**Computed bulk modulus, shear modulus and volume per atom of selected crystals of two elements**

The table lists the bulk modulus, shear modulus and volume per atom of 11 crystals of two elements, calculated with revPBE+D3(BJ) in Quantum ESPRESSO 7.5.

```json
[
  {"crystal": "CaO", "structure": "rock salt", "bulk modulus (GPa)": 110.75, "shear modulus (GPa)": 79.51, "volume per atom (Å³)": 13.646},
  {"crystal": "MgTe", "structure": "zinc blende", "bulk modulus (GPa)": 39.17, "shear modulus (GPa)": 10.71, "volume per atom (Å³)": 32.283},
  {"crystal": "MgO", "structure": "rock salt", "bulk modulus (GPa)": 160.24, "shear modulus (GPa)": 134.12, "volume per atom (Å³)": 9.234},
  {"crystal": "ZnCl2", "structure": "P4_2/nmc", "bulk modulus (GPa)": 21.47, "shear modulus (GPa)": 10.69, "volume per atom (Å³)": 23.524},
  {"crystal": "HgTe", "structure": "zinc blende", "bulk modulus (GPa)": 41.06, "shear modulus (GPa)": 10.79, "volume per atom (Å³)": 34.813},
  {"crystal": "SrO", "structure": "rock salt", "bulk modulus (GPa)": 87.62, "shear modulus (GPa)": 58.07, "volume per atom (Å³)": 17.098},
  {"crystal": "ZnTe", "structure": "zinc blende", "bulk modulus (GPa)": 51.28, "shear modulus (GPa)": 22.22, "volume per atom (Å³)": 27.745},
  {"crystal": "Li3Au", "structure": "Fm-3m", "bulk modulus (GPa)": 47.07, "shear modulus (GPa)": 13.61, "volume per atom (Å³)": 13.421},
  {"crystal": "Li3Cd", "structure": "Fm-3m", "bulk modulus (GPa)": 27.99, "shear modulus (GPa)": 11.00, "volume per atom (Å³)": 15.880},
  {"crystal": "BaO", "structure": "rock salt", "bulk modulus (GPa)": 70.49, "shear modulus (GPa)": 37.23, "volume per atom (Å³)": 21.469},
  {"crystal": "HgSe", "structure": "zinc blende", "bulk modulus (GPa)": 49.00, "shear modulus (GPa)": 10.60, "volume per atom (Å³)": 29.150}
]
```

Across the table, shear modulus and volume per atom tend to run in opposite directions: crystals with a higher shear modulus mostly have a smaller volume per atom. SrO and Li3Au run counter to this trend. The shear modulus is 58.07 GPa for SrO and 13.61 GPa for Li3Au, whereas the volume per atom is 17.098 Å³ and 13.421 Å³, so that the volume per atom of SrO is larger despite its higher shear modulus. HgTe and ZnCl2 do not follow the tendency either. The shear modulus of HgTe (10.79 GPa) is higher than that of ZnCl2 (10.69 GPa), and the volume per atom of HgTe (34.813 Å³) is nevertheless larger than that of ZnCl2 (23.524 Å³).